Listed below are 15 films that contain niobium together with their mean nearest-neighbour distance and surface energy. All values were calculated with PET-MAD-S 1.6 using UPET.

```
crystal	crystal structure	film	mean nearest-neighbour distance (Å)	surface energy (J/m²)
Nb8Au(100)	I4/mmm	9.7 Å	2.7300	2.84
NbWMo2(010)	Cmm2	6.8 Å	2.7007	2.92
NbAlMo(11-20)	P3m1	11.3 Å	2.6477	2.40
Ta2NbGe6(001)	C222	6.7 Å	2.6429	1.72
TaNb3Ru4(010)	Cmmm	12.0 Å	2.6238	2.99
NbSiAs(100)	P4/nmm	7.0 Å	2.5648	2.01
Nb2Se3(010)	P2_1/m	5.2 Å	2.5296	0.82
TaNbP2(010)	Pc	14.1 Å	2.4885	2.29
ZrHfNbN3(010)	Imm2	4.5 Å	2.1893	1.37
Ta2NbC3(001)	Immm	4.7 Å	2.1869	3.90
Zr3NbC4(11-20)	R-3m	6.6 Å	2.1492	3.33
ZrTaNb2N4(11-20)	P3m1	7.5 Å	2.1259	2.63
Ta3NbN4(100)	Imm2	5.9 Å	2.0974	3.34
NbWO4(010)	Cmmm	10.5 Å	1.9595	1.55
YNbO4(010)	C2/c	10.9 Å	1.9309	1.30
```

The surface energy cannot be told from the mean nearest-neighbour distance here, since no clear relation between the two is found. For Ta2NbGe6(001) and TaNb3Ru4(010), almost equal values of mean nearest-neighbour distance are found, 2.6429 Å and 2.6238 Å, while the surface energy differs clearly: 1.72 J/m² against 2.99 J/m². The highest surface energy in the table is found for Ta2NbC3(001) (3.90 J/m²), the lowest for Nb2Se3(010) (0.82 J/m²).